This table contains 7 crystals with the Heusler structure that contain nickel together with their lattice parameter a and maximum zone-centre phonon frequency without LO shift. None of the values were taken from elsewhere, since I calculated all of them with PBEsol in SIESTA 5.4.2.

| crystal | a (Å) | max. phonon at Γ, no LO shift (cm⁻¹) |
|---|---|---|
| InNi2Sn | 6.267 | 159 |
| NiCu2Bi | 6.210 | 175 |
| MgInNi2 | 6.122 | 279 |
| ScZn2Ni | 6.051 | 298 |
| Zn2NiAu | 5.995 | 208 |
| AlNi2Ag | 5.880 | 290 |
| AlNi2W | 5.861 | 320 |

- At the top of the range for maximum zone-centre phonon frequency without LO shift is AlNi2W with 320 cm⁻¹, and at the bottom is InNi2Sn with 159 cm⁻¹.
- When I compared the maximum zone-centre phonon frequency without LO shift with the lattice parameter a, a higher maximum zone-centre phonon frequency without LO shift was most of the time linked to a smaller lattice parameter a.
- I noticed at least one case that does not fit. With 279 cm⁻¹, the maximum zone-centre phonon frequency without LO shift of MgInNi2 is higher than the 208 cm⁻¹ of Zn2NiAu, but the lattice parameter a of MgInNi2 is larger, at 6.122 Å against 5.995 Å.